**Results for crystals of space group Imm2 that contain germanium: density and volume per atom**

The values of density and volume per atom shown here for 14 crystals of space group Imm2 that contain germanium were obtained from calculations with PBEsol, run in VASP 6.6.1. The mean atomic mass is not a result of the calculations, but follows directly from the chemical formula.

| crystal | mean atomic mass (u) | density (g/cm³) | volume per atom (Å³) |
|---|---|---|---|
| Co8SiGe3 | 59.8 | 9.11 | 10.9 |
| Si4GeC | 32.8 | 3.27 | 16.7 |
| SiGeSn2Se8 | 80.8 | 5.41 | 24.8 |
| W3MoSi7Ge | 76.4 | 9.36 | 13.6 |
| Zr3Ge3N8 | 43.1 | 5.90 | 12.1 |
| Si9Ge5 | 44.0 | 3.49 | 20.9 |
| SiGe4Sn | 72.9 | 5.02 | 24.1 |
| SiGeSn2S8 | 49.6 | 3.93 | 20.9 |
| Sc2GeTe3Se | 89.2 | 5.56 | 26.6 |
| VZn2Ge2 | 65.4 | 6.52 | 16.7 |
| SiGeSn2Te8 | 113.2 | 6.03 | 31.2 |
| Co5NiSi3Ge3 | 54.6 | 8.05 | 11.3 |
| Si3Ge3Sn4 | 77.7 | 4.91 | 26.3 |
| Ag2GeS3 | 64.1 | 4.94 | 21.6 |

As a rule, though not without exceptions, the volume per atom is larger for crystals whose mean atomic mass is higher. The comparison of Co8SiGe3 with Si4GeC runs against the tendency: the mean atomic mass of Co8SiGe3 is higher (59.8 u against 32.8 u), whereas its volume per atom is smaller (10.9 Å³ against 16.7 Å³). Separating the table into crystals that contain tin and those that do not gives mean volumes per atom of 25.5 Å³ for the 5 in the first group and 16.7 Å³ for the rest. For W3MoSi7Ge and Si3Ge3Sn4, the mean atomic mass is nearly equal (76.4 u against 77.7 u), whereas the volume per atom differs markedly (13.6 Å³ against 26.3 Å³).